The density and lattice parameter a tabulated here were calculated for 9 crystals of space group P4_2/nmc. The calculations used PET-MAD-S 1.6+D3(BJ) and were run in UPET. Mean atomic masses are included for reference. They are fixed by the composition and do not come from the calculations.

| crystal | density (g/cm³) | a (Å) | mean atomic mass (u) |
|---|---|---|---|
| HgBr2 | 6.1 | 4.18 | 120 |
| PbS2 | 5.7 | 4.05 | 90 |
| HfO2 | 10.6 | 3.57 | 70 |
| ZrS2 | 4.1 | 4.40 | 52 |
| SnO2 | 7.4 | 3.55 | 50 |
| GeS2 | 3.4 | 3.48 | 46 |
| ZrO2 | 6.1 | 3.59 | 41 |
| SiS2 | 2.5 | 3.36 | 31 |
| TiO2 | 4.5 | 3.36 | 27 |

Crystals with a larger lattice parameter a tend, on the whole, to have a higher mean atomic mass as well. One departure from the trend involves ZrS2 and PbS2. The lattice parameter a is 4.40 Å for ZrS2 and 4.05 Å for PbS2, whereas the mean atomic mass is 52 u and 90 u respectively, so the mean atomic mass of ZrS2 is lower despite its larger lattice parameter a. Among the crystals that contain oxygen, 4 in all, the mean lattice parameter a comes to 3.52 Å, whereas the other entries give a mean of 3.89 Å. In the series TiO2 3.36 Å, ZrO2 3.59 Å, HfO2 3.57 Å, where one element is swapped for the next one down its group, the lattice parameter a shows no steady trend.